Crystals of three elements: densities of states near the Fermi level

In this example, 11 crystals of three elements are compared. Their densities of states near the Fermi level were calculated with r2SCAN+D3(BJ), using GPAW. The column of mean atomic mass was not produced by the calculations. It is simply worked out from the formula.

```
crystal          mean atomic mass (u)  DOS within 0.2 eV of the Fermi level (states/eV per atom)
MoSnS4 (Cm)                      57.1                                                      0.290
NbWS4 (Cm)                       67.5                                                      0.394
Cu2SeBr2 (Pmmm)                  73.2                                                      0.775
B3SbN4 (Imm2)                    26.3                                                      0.196
HfNbSe4 (P2/m)                   97.9                                                      0.407
PtTeS (P3m1)                    118.2                                                      0.226
NbBrN (Pmn2_1)                   62.3                                                      0.421
AuBiH4 (Cmmm)                    68.3                                                      0.217
Ta2PdSe6 (C2/m)                 104.7                                                      0.136
HfSnSe4 (P2/m)                  102.2                                                      0.158
TaSnS4 (P3m1)                    71.3                                                      0.325
```

If the mean atomic mass and the density of states near the Fermi level of the crystals are compared, no clear pattern is found. The lowest density of states near the Fermi level in this set, 0.136 states/eV per atom, belongs to Ta2PdSe6, and the highest density of states near the Fermi level, 0.775 states/eV per atom, belongs to Cu2SeBr2.